# Table of elastic constant C13, longitudinal speed of sound and bulk modulus for crystals of space group I4mm

For 14 crystals of space group I4mm, we calculated the elastic constant C13, longitudinal speed of sound and bulk modulus with SevenNet-l3i5 in SevenNet 0.13.0, and the results are collected below.

```
crystal,C13 (GPa),longitudinal speed of sound (km/s),bulk modulus (GPa)
HfNb2V2N5,170.08,6.9,286.70
TaNb2CN2,165.99,6.5,276.95
Zr2HfNb2N5,159.24,6.8,266.80
Nb2VCN2,129.24,7.6,262.39
CoNiRu,221.85,5.9,240.88
CoNiCu,160.84,5.8,194.12
NbVMo,166.48,5.2,186.43
CoNiMoSi6,161.63,6.7,171.34
YScInN3,105.30,6.7,154.87
TaNb3Ge4Sb2As2,106.11,5.3,152.44
TaNb3In2Ge4Sb2,85.14,4.5,124.68
Sr3FeWO7,73.91,5.6,111.69
Zr4Ti4ZnAg3,99.01,4.5,105.84
Zr4Ti4CdAg3,96.05,4.5,104.01
```

Zr2HfNb2N5 and CoNiMoSi6 have almost the same longitudinal speed of sound (6.8 km/s and 6.7 km/s), but their bulk modulus differs clearly: 266.80 GPa against 171.34 GPa. Crystals with a higher longitudinal speed of sound mostly show a higher bulk modulus as well, with some exceptions. One exception is YScInN3 against CoNiCu: YScInN3 has the higher longitudinal speed of sound (6.7 km/s against 5.8 km/s), yet its bulk modulus is lower, at 154.87 GPa compared with 194.12 GPa.